For 16 point defects in crystals that contain copper, the maximum gap near the Fermi level and change in volume per atom were calculated with r2SCAN in the unnamed code and collected in the table below.

```
crystal	crystal structure	defect	max. gap near the Fermi level (eV)	change in volume (%)
CuBSe2	I-42d	Ag-doped, cell of 40 atoms	1.7	1.385
InCuTe2	I-42d	Zn-doped, cell of 32 atoms	0.3	1.671
CuPN2	I-42d	Sn-doped, cell of 40 atoms	1.8	3.732
GaCuHg2S4	I-4	25% Ag	0.5	-1.498
CuSbS2	Pnma	C-doped, cell of 32 atoms	0.7	-1.831
GaCuTeSe	I2_12_12_1	Br-doped, cell of 32 atoms	0.4	2.159
CdCuAgSiTe4	I-4	Bi-doped, cell of 40 atoms	0.6	2.502
BaYCuS3	Cmcm	Ag-doped, cell of 36 atoms	1.5	0.954
GaCuO2	Pna2_1	S-doped, cell of 32 atoms	0.3	3.428
Cu2ZnSnS4	I-42m	12.5% Hf	0.5	-0.056
GaInCu2O4	P-3m1	Pt-doped, cell of 32 atoms	0.4	0.316
Zn2AlCuTe4	I-42m	In-doped, cell of 40 atoms	1.5	1.036
BaScCuSe3	Cmcm	16.7% Pb	0.9	3.772
Cu2O	Pn-3m	Te-doped, cell of 24 atoms	0.4	5.017
Cu3PSe4	Pmn2_1	S-doped, cell of 32 atoms	0.4	-1.078
BaCu2O2	I4_1/amd	Ni-doped, cell of 30 atoms	1.0	-0.124
```

The 4 crystals that contain gallium averaged 0.4 eV in maximum gap near the Fermi level, while all other crystals averaged 0.9 eV. In this set, the change in volume per atom did not follow the maximum gap near the Fermi level in any clear way.